Calculated effective electron mass, effective hole mass and mean nearest-neighbour distance for sheets that contain tellurium

Calculations with r2SCAN in VASP 6.6.1 provide the effective electron mass, effective hole mass and mean nearest-neighbour distance of the 11 sheets that contain tellurium compiled below.

| crystal | electron mass (mₑ) | hole mass (mₑ) | mean nearest-neighbour distance (Å) |
|---|---|---|---|
| Al4TeSe2S | 0.45 | 0.260 | 2.43 |
| Ga4TeSe2S | 0.23 | 0.227 | 2.44 |
| Ga8Te3SeS4 | 0.22 | 0.203 | 2.45 |
| In4TeSe2S | 0.21 | 0.276 | 2.64 |
| VReTe4 | 0.80 | 1.048 | 2.68 |
| Sc3BiTe3Se3 | 0.86 | 0.414 | 2.75 |
| Sc5BiTe7Se2 | 0.60 | 0.339 | 2.83 |
| BiSb3Te3Se3 | 0.13 | 0.503 | 2.89 |
| BiSb5Te7Se2 | 0.13 | 0.442 | 2.96 |
| CdSnBi4Te8 | 0.12 | 0.602 | 3.02 |
| BiSbTe3 | 0.11 | 0.408 | 3.06 |

In most cases, the effective hole mass is larger where the mean nearest-neighbour distance is larger. BiSbTe3 and VReTe4 depart from this tendency. BiSbTe3 has the larger mean nearest-neighbour distance (3.06 Å against 2.68 Å), yet its effective hole mass (0.408 mₑ) is smaller than that of VReTe4 (1.048 mₑ). VReTe4 has the largest effective hole mass in the table (1.048 mₑ), and Ga8Te3SeS4 the smallest effective hole mass (0.203 mₑ).